Band gap and formation energy of crystals of space group R-3m

The following table contains calculated values of the band gap and formation energy for 10 crystals of space group R-3m. The calculations were carried out in Quantum ESPRESSO 7.5 with PBE. The mean atomic mass is included for reference. It is obtained from the formula, not from the calculations.

| crystal | band gap (eV) | formation energy (eV/atom) | mean atomic mass (u) |
|---|---|---|---|
| ZrSiO4 | 3.9 | -2.85 | 31 |
| HfTi6C7 | 0.0 | -0.89 | 39 |
| Ga4C3 | 0.2 | 0.50 | 45 |
| GaIn4N5 | 0.0 | 0.30 | 60 |
| SnPbCl4 | 3.0 | -1.11 | 78 |
| InAg3O2 | 0.0 | -0.20 | 78 |
| GaCu2Ag4Si | 0.0 | 0.12 | 82 |
| KLaBr4 | 3.4 | -2.02 | 83 |
| In4AuIr | 0.0 | -0.20 | 141 |
| Pb4Te3Se | 0.7 | -0.45 | 161 |

A mean band gap of 0.0 eV is found for the 3 crystals that contain indium, compared with 1.6 eV for the rest. As a rule, the crystals with the larger band gap are those with the lower formation energy. This does not hold for Ga4C3 and HfTi6C7. The band gap of Ga4C3 is larger (0.2 eV against 0.0 eV), but its formation energy is higher (0.50 eV/atom against -0.89 eV/atom).

The band gaps given here were calculated with PBE and are therefore usually smaller than measured ones.